## Band gap, ionisation energy and electron affinity of films with (110) faces

The table lists the band gap, ionisation energy and electron affinity of 7 films with (110) faces, as calculated with PBEsol in Quantum ESPRESSO. The crystal structures had been relaxed with r2SCAN before these calculations.

```
crystal     crystal structure    film  band gap (eV)  ionisation energy (eV)  electron affinity (eV)
BeS(110)          zinc blende   5.2 Å          2.124                    6.49                   4.366
AlAs(110)         zinc blende  12.2 Å          0.971                    5.33                   4.362
SiO2(110)              C222_1   8.8 Å          2.791                    7.04                   4.252
AlSb(110)         zinc blende   8.8 Å          0.759                    4.91                   4.151
NaNO2(110)               Imm2  15.2 Å          2.341                    5.67                   3.329
SrC2(110)              I4/mmm  11.6 Å          1.601                    4.63                   3.032
NaH(110)            rock salt  11.9 Å          2.729                    4.06                   1.333
```

The electron affinity of BeS(110), 4.366 eV, is the largest value in the table. At the other end, 1.333 eV is obtained for NaH(110). In general, the electron affinity is larger where the ionisation energy is higher. This does not hold for every pair. SiO2(110) has a higher ionisation energy than BeS(110) (7.04 eV against 6.49 eV), but a smaller electron affinity (4.252 eV against 4.366 eV).